The table lists the distance to the site's neighbours, maximum gap near the Fermi level and change in volume per atom of 9 point defects in crystals that contain gallium, as calculated with PBEsol in the unnamed plane-wave code.

| crystal | crystal structure | defect | mean distance to neighbours (Å) | max. gap near the Fermi level (eV) | change in volume (%) |
|---|---|---|---|---|---|
| Al2GaB2N5 | R3m | 12.5% Si | 1.7553 | 1.66 | 2.0 |
| Ga2O3 | C2/m | Se-doped, cell of 40 atoms | 2.0811 | 2.10 | 3.0 |
| AlGaIn2P4 | Cm | 12.5% C | 2.1182 | 0.95 | -6.5 |
| GaAgO2 | R-3m | 7.69% Hg | 2.1846 | 0.54 | 0.8 |
| AlGaCu2S4 | I-42m | 10% Zn | 2.3176 | 0.78 | 1.6 |
| GaAlP2 | P3m1 | Hg-doped, cell of 36 atoms | 2.4979 | 1.26 | 0.9 |
| Al2Ga3As5 | R3m | Se-doped, cell of 40 atoms | 2.5615 | 0.53 | 0.8 |
| GaIn3P4 | Amm2 | 6.25% Se | 2.6717 | 0.41 | 1.8 |
| Al3Ga4Sb7 | Cm | Te-doped, cell of 42 atoms | 2.7564 | 0.46 | 1.1 |

Among the crystals listed, Te-doped Al3Ga4Sb7 has the largest distance to the site's neighbours, at 2.7564 Å, and Al2GaB2N5 with 12.5% Si the smallest, at 1.7553 Å. Crystals with a larger maximum gap near the Fermi level tend to have a smaller distance to the site's neighbours. An exception is formed by Hg-doped GaAlP2 and GaAgO2 with 7.69% Hg: the maximum gap near the Fermi level of Hg-doped GaAlP2 (1.26 eV) is larger than that of GaAgO2 with 7.69% Hg (0.54 eV), yet its distance to the site's neighbours (2.4979 Å) is larger than that of GaAgO2 with 7.69% Hg (2.1846 Å).